We calculate the Sommerfeld coefficient and maximum instantaneous d-shell moment of 9 crystals that contain vanadium. We use PBEsol+DMFT and run the calculations in w2dynamics 1.1.5 on the bands of Quantum ESPRESSO 7.5. The table below shows the results. Before these calculations we relax all structures with r2SCAN. The calculations assume a paramagnet at 600 K. The formula fixes the mean atomic mass. The calculations do not produce it.

```
crystal          mean atomic mass (u)  Sommerfeld coefficient γ (mJ/(K²·mol of atoms))  max. instantaneous moment of a d shell (μB)
VCdO3 (I4/mcm)                   42.3                                            2.142                                        1.580
Ti2VSiC4 (P3m1)                  27.9                                            1.499                                        1.690
VMo2N3 (R32)                     47.5                                            1.565                                        1.711
VW3N5 (Cm)                       74.7                                            1.570                                        1.770
HfVNi4 (Pmmn)                    77.4                                            1.624                                        1.875
V6CoRh (Pm-3)                    58.4                                            2.380                                        1.880
Ta2V (I4/mmm)                   137.6                                            4.202                                        1.889
V7Cu (I4/mmm)                    52.5                                            4.069                                        1.944
TaVSi (P4/nmm)                   86.7                                            2.528                                        1.991
```

Ta2V has the largest Sommerfeld coefficient in the table, at 4.202 mJ/(K²·mol of atoms). Ti2VSiC4 has the smallest, at 1.499 mJ/(K²·mol of atoms). Crystals with a larger maximum instantaneous d-shell moment mostly have a larger Sommerfeld coefficient as well. An exception is VMo2N3 against VCdO3: VMo2N3 has the larger maximum instantaneous d-shell moment of the two (1.711 μB against 1.580 μB), yet its Sommerfeld coefficient of 1.565 mJ/(K²·mol of atoms) is smaller than that of VCdO3 (2.142 mJ/(K²·mol of atoms)). V6CoRh and Ta2V have nearly the same maximum instantaneous d-shell moment, 1.880 μB and 1.889 μB. Their Sommerfeld coefficient differs clearly: 2.380 mJ/(K²·mol of atoms) against 4.202 mJ/(K²·mol of atoms).